### The mean nearest-neighbour distance and lattice parameter c of crystals of space group R3

For 8 crystals of space group R3, the mean nearest-neighbour distance and lattice parameter c come from calculations with rev-vdW-DF2 in VASP. The table collects them.

\begin{tabular}{lrr}
\hline
crystal & mean nearest-neighbour distance (Å) & c (Å) \\
\hline
CrFeBr6 & 2.509 & 18.255 \\
CrFeBr3F3 & 2.156 & 16.086 \\
CrSiSnO6 & 1.841 & 13.174 \\
WSiSnO6 & 1.853 & 13.777 \\
CrRuBr3Cl3 & 2.405 & 17.481 \\
NiSnCl6 & 2.402 & 17.375 \\
MoSiSnO6 & 1.858 & 13.853 \\
VCrCl6 & 2.348 & 17.058 \\
\hline
\end{tabular}

At the top of the range in mean nearest-neighbour distance is CrFeBr6, with 2.509 Å. At the bottom is CrSiSnO6, with 1.841 Å. The order by mean nearest-neighbour distance and the order by lattice parameter c are identical, without exception. Down the group, the mean nearest-neighbour distance changes direction along the way: CrSiSnO6 1.841 Å, MoSiSnO6 1.858 Å, WSiSnO6 1.853 Å.